Below are the net spin moment per atom and formation energy of 10 crystals that contain manganese. All values were calculated with PBEsol, using VASP 6.6.1.

| crystal | structure | net moment per atom (μB) | formation energy (eV/atom) |
|---|---|---|---|
| Mn2Sn | P6_3/mmc | 1.946 | 0.18 |
| MnFe5Co2Ni2 | P4/mmm | 1.885 | 0.07 |
| Mn6ZnAgC2 | P4/mmm | 1.467 | 0.04 |
| ZrMn2Ru4Mo | R-3m | 1.000 | -0.04 |
| MnAl3 | Cu3Au type | 0.487 | -0.13 |
| TiMnCo4Sn2 | P4/mmm | 0.875 | -0.27 |
| MnAlRu2 | Heusler | 0.000 | -0.37 |
| La4Mn3CoSi4 | Pmm2 | 0.332 | -0.57 |
| MnInO3 | Pnma | 0.797 | -1.64 |
| Ta2MnSnO8 | C2/m | 0.417 | -2.21 |

- The highest formation energy belongs to Mn2Sn (0.18 eV/atom), the lowest formation energy to Ta2MnSnO8 (-2.21 eV/atom).
- A larger net spin moment per atom generally goes with a higher formation energy.
- MnInO3 and MnAlRu2 run against this tendency. MnInO3 has the larger net spin moment per atom, 0.797 μB against 0.000 μB, but its formation energy, -1.64 eV/atom, is lower than the -0.37 eV/atom of MnAlRu2.